## Density of states near the Fermi level and density of states at the Fermi level for crystals that contain tin

Each row holds one of 7 crystals that contain tin. The columns give the density of states near the Fermi level and density of states at the Fermi level, calculated with PBE in Quantum ESPRESSO.

| crystal | structure | DOS within 0.2 eV of the Fermi level (states/eV per atom) | DOS at the Fermi level (states/eV per atom) |
|---|---|---|---|
| SiSn | P3m1 | 0.171 | 0.18 |
| CuSn | NiAs type | 0.332 | 0.33 |
| SiSn | Cm | 0.070 | 0.43 |
| GeSn | I-4m2 | 0.456 | 0.46 |
| SiSn | rock salt | 0.546 | 0.55 |
| Si2Sn | P6/mmm | 0.561 | 0.60 |
| Si2Sn | antifluorite | 0.613 | 0.64 |

The density of states at the Fermi level mostly rises with the density of states near the Fermi level. Crystals with a higher density of states near the Fermi level usually show a higher density of states at the Fermi level. Against the trend, the density of states at the Fermi level of SiSn (P3m1) is lower than that of SiSn (Cm), at 0.18 states/eV per atom against 0.43 states/eV per atom. This holds although the density of states near the Fermi level of SiSn (P3m1) is higher, at 0.171 states/eV per atom against 0.070 states/eV per atom. Among these crystals, the density of states near the Fermi level is highest for Si2Sn (antifluorite) (0.613 states/eV per atom). It is lowest for SiSn (Cm) (0.070 states/eV per atom).